**Computed lattice parameter a and density of selected crystals of space group R3**

The lattice parameter a and density of 10 crystals of space group R3 were obtained from PBE+D3(BJ) calculations performed with the unnamed plane-wave code and are collected in the table.

| crystal | a (Å) | density (g/cm³) |
|---|---|---|
| Pt3Se4S2 | 6.42 | 9.4 |
| ZnCdSn2O6 | 5.44 | 6.9 |
| Cr2SiGeTe6 | 6.79 | 6.1 |
| SnSb2O6 | 5.63 | 5.6 |
| TiCrI6 | 6.88 | 5.4 |
| Mg2SiSnO6 | 5.05 | 4.8 |
| Sc2I3Br3 | 6.92 | 4.4 |
| Ti2Br3Cl3 | 6.15 | 3.7 |
| Sc2Br3F3 | 6.19 | 3.5 |
| Sc2Br3Cl3 | 6.51 | 3.2 |

From the values obtained, no clear connection between the lattice parameter a and the density is found. When the crystals are divided according to whether they contain tin, mean lattice parameters a of 5.37 Å (for the 3 that do) and 6.55 Å (for the others) are found. The extremes of the lattice parameter a are given by Sc2I3Br3 with 6.92 Å at the upper end and by Mg2SiSnO6 with 5.05 Å at the lower end.